### Young's modulus, density of states near the Fermi level and Poisson's ratio of crystals that contain lithium

The following table contains calculated values: the Young's modulus, density of states near the Fermi level and Poisson's ratio of 7 crystals that contain lithium, obtained with PBE in VASP.

| crystal | Young's modulus (GPa) | DOS within 0.2 eV of the Fermi level (states/eV per atom) | Poisson's ratio |
|---|---|---|---|
| LiZn2Au (Heusler) | 64.59 | 0.258 | 0.369 |
| Li2AgBi (Heusler) | 29.08 | 0.323 | 0.378 |
| LiInS (P4/mmm) | 44.18 | 0.340 | 0.255 |
| Li2InPt (F-43m) | 57.80 | 0.363 | 0.368 |
| LiPt2 (cubic Laves) | 181.31 | 0.387 | 0.280 |
| LiCrRu2 (Heusler) | 200.25 | 0.823 | 0.342 |
| LiZr2InNi (Cmmm) | 96.02 | 0.862 | 0.290 |

In general, a higher Young's modulus goes together with a higher density of states near the Fermi level. Not every pair follows this pattern. For LiZn2Au the Young's modulus is 64.59 GPa and for LiInS it is 44.18 GPa, so LiZn2Au has the higher Young's modulus, yet the density of states near the Fermi level of LiZn2Au, 0.258 states/eV per atom, is lower than the 0.340 states/eV per atom of LiInS. LiZr2InNi shows the highest density of states near the Fermi level in the table (0.862 states/eV per atom), while the lowest belongs to LiZn2Au (0.258 states/eV per atom).